## Computed Young's modulus, mean nearest-neighbour distance and bulk modulus of selected crystals that contain gallium

Below are the Young's modulus, mean nearest-neighbour distance and bulk modulus of 13 crystals that contain gallium. The values are results of PET-OMAD-S calculations carried out with UPET 0.3.1.

| crystal | Young's modulus (GPa) | mean nearest-neighbour distance (Å) | bulk modulus (GPa) |
|---|---|---|---|
| Y2Sc2GaN5 (R3m) | 239 | 2.27 | 185 |
| MgGa2GeN4 (I-4) | 234 | 1.92 | 167 |
| Al2GaInN4 (P-42m) | 224 | 1.95 | 174 |
| AlGa2In2N5 (C222_1) | 194 | 1.99 | 161 |
| AlGaIn2N4 (P3m1) | 179 | 1.98 | 153 |
| YAlGaInN4 (Cm) | 124 | 1.98 | 140 |
| Y2GaN3 (Cm) | 106 | 2.10 | 129 |
| AlGaIn2AsP3 (Cm) | 86 | 2.42 | 69 |
| Ga3SbAs2 (I-4m2) | 85 | 2.50 | 57 |
| Al2GaInSb4 (P-42m) | 67 | 2.68 | 49 |
| Al2Ga2In4Sb3As5 (Pm) | 61 | 2.56 | 52 |
| GaInS2 (P4/mmm) | 60 | 2.71 | 67 |
| Ga3In2AuBi6 (P3m1) | 28 | 2.77 | 39 |

The highest bulk modulus in the table is that of Y2Sc2GaN5, 185 GPa, and the lowest is that of Ga3In2AuBi6, 39 GPa. For most crystals in the table, a higher Young's modulus corresponds to a higher bulk modulus. This does not hold for Al2GaInSb4 and GaInS2: Al2GaInSb4 has the higher Young's modulus of the two, 67 GPa compared with 60 GPa, while its bulk modulus of 49 GPa is lower than the 67 GPa of GaInS2. Of the crystals in the table, 7 contain nitrogen. Their mean bulk modulus is 158 GPa, while that of the others is 56 GPa.